### Calculated maximum atomic spin moment and maximum gap near the Fermi level of point defects in crystals that contain oxygen

For 11 point defects in crystals that contain oxygen, the maximum atomic spin moment and maximum gap near the Fermi level were calculated with PBEsol, using Quantum ESPRESSO, and are collected in the table below.

\begin{tabular}{lrrrr}
\hline
crystal & crystal structure & defect & max. spin moment of an atom (μB) & max. gap near the Fermi level (eV) \\
\hline
HfTiO4 & P-42\_1m & Cl-doped, cell of 24 atoms & 0.24 & 2.5 \\
LiTaO3 & R3c & 8.33\% N & 0.56 & 2.0 \\
Na3SbO3 & I-43m & Li interstitial, cell of 29 atoms & 0.02 & 2.4 \\
ZrHfGe2O8 & I-4 & Ga-doped, cell of 24 atoms & 0.10 & 4.1 \\
MoO3 & – & 12.5\% Ta, sheet & 0.56 & 1.3 \\
Sr6HfO8 & Fm-3m & 12.5\% Br & 0.02 & 1.4 \\
Zr3HfO8 & Amm2 & Y-doped, cell of 24 atoms & 0.08 & 4.2 \\
ZrSiO4 & Imm2 & 25\% Sb, −1.5\% biaxial strain in the (110) plane & 0.20 & 2.9 \\
TiNi2O4 & spinel & 25\% Al & 1.44 & 0.5 \\
Li2TiSiO5 & P4/nmm & Li-on-Ti antisite, cell of 36 atoms & 0.90 & 3.0 \\
Li2NbBiO6 & R-3 & Hf-doped, cell of 40 atoms & 0.07 & 1.4 \\
\hline
\end{tabular}

No crystal in the table has a maximum gap near the Fermi level above that of Y-doped Zr3HfO8, which is 4.2 eV, and none has one below that of TiNi2O4 with 25% Al, which is 0.5 eV. Sorting the crystals by maximum atomic spin moment leaves the maximum gap near the Fermi level without any clear order, so the two appear unrelated in this set. Among the crystals, 3 contain zirconium. Their mean maximum gap near the Fermi level is 3.7 eV, while the other crystals have a mean of 1.8 eV.